Here the calculated band gaps are shown for 12 crystals that contain scandium. The values come from HSE03 calculations carried out in VASP. Before these calculations, the structures had been relaxed with a different method, PBE. The mean atomic mass is taken from the formula of each crystal and does not come from the calculations.

```
crystal                mean atomic mass (u)  band gap (eV)
ScAlO3 (R-3)                             24            6.0
ScInN2 (Pmmn)                            47            2.5
ScGaN2 (Pmmn)                            36            2.5
ScPS4 (I-4)                              34            2.4
YScInN3 (P3m1)                           48            2.0
Sc2CS (P3m1)                             33            1.9
Sc4InN5 (I4/m)                           36            1.8
ScAlN2 (Pmmn)                            25            1.8
Sc2GeTe2Se2 (Imm2)                       82            0.9
ScCuTe2 (P3m1)                           91            0.8
Sc2GeTe4 (I-4m2)                         96            0.7
ScAuSn (half-Heusler)                   120            0.2
```

As a general tendency, the mean atomic mass and the band gap move in opposite directions: crystals whose mean atomic mass is higher usually have a smaller band gap. One exception is ScInN2 compared with ScAlN2: its mean atomic mass is higher, 47 u against 25 u, but its band gap of 2.5 eV is larger than the 1.8 eV of ScAlN2. Looking at the band gap column, ScAlO3 comes out on top with 6.0 eV and ScAuSn at the bottom with 0.2 eV.